Using VASP with G0W0@PBE, band gaps were computed for 9 crystals of space group R3m, and these values make up the table below. The crystal structures used here had previously been relaxed with PBE+D3(BJ). The mean atomic mass is not a calculated result: it follows directly from the formula.

| crystal | mean atomic mass (u) | band gap (eV) |
|---|---|---|
| SiPbP2 | 74.3 | 0.5 |
| MoAsBr | 83.6 | 0.7 |
| HfSeS | 96.5 | 0.8 |
| WTeSe | 130.1 | 1.0 |
| LiInPCl | 47.0 | 1.7 |
| Mg2AsI | 62.6 | 1.7 |
| Mg2PI | 51.6 | 2.2 |
| MgSiN2 | 20.1 | 3.2 |
| LiHO | 8.0 | 7.8 |

Next, set band gap against mean atomic mass. On the whole, the crystals with a larger band gap are those with a lower mean atomic mass. Compare WTeSe with SiPbP2. With 1.0 eV against 0.5 eV, WTeSe has the larger band gap, and still its mean atomic mass is higher: 130.1 u against 74.3 u.